### Calculated change in volume per atom and distance to the site's neighbours for point defects in crystals that contain arsenic

We calculated the change in volume per atom and distance to the site's neighbours of 9 point defects in crystals that contain arsenic with PBE, using VASP 6.6.1, and collect the values below.

```
crystal      crystal structure                      defect  change in volume (%)  mean distance to neighbours (Å)
SbAs2Te3                  P3m1  Br-doped, cell of 36 atoms                  0.91                           3.1938
ZrHfAs2                  P-6m2                      25% Sb                  5.72                           2.8942
GaInSbAs                  P3m1  Pb-doped, cell of 32 atoms                  1.24                           2.8748
CdGeAs2                   Amm2                      25% In                  1.31                           2.7178
Al8Sb3As2P3               P3m1  Sn-doped, cell of 48 atoms                  0.88                           2.6187
LaIr2As2                P4/nmm  Ga-doped, cell of 30 atoms                  0.29                           2.5951
Al2Ga3As3P2               Imm2                    6.67% Fe                 -0.36                           2.3697
Ga3As2P                   P3m1   C-doped, cell of 24 atoms                 -4.03                           2.0741
B2AsN                    P-4m2                       10% S                 -0.97                           1.9389
```

The distance to the site's neighbours and the change in volume per atom tend to move together. Where the distance to the site's neighbours is larger, the change in volume per atom is mostly larger too. An exception appears between Br-doped SbAs2Te3 (distance to the site's neighbours 3.1938 Å, change in volume per atom 0.91 %) and CdGeAs2 with 25% In (distance to the site's neighbours 2.7178 Å, change in volume per atom 1.31 %). The distance to the site's neighbours is larger for Br-doped SbAs2Te3, but its change in volume per atom is smaller. Among the 3 crystals that contain phosphorus, the change in volume per atom averages -1.17 %. Outside this group the average is 1.42 %.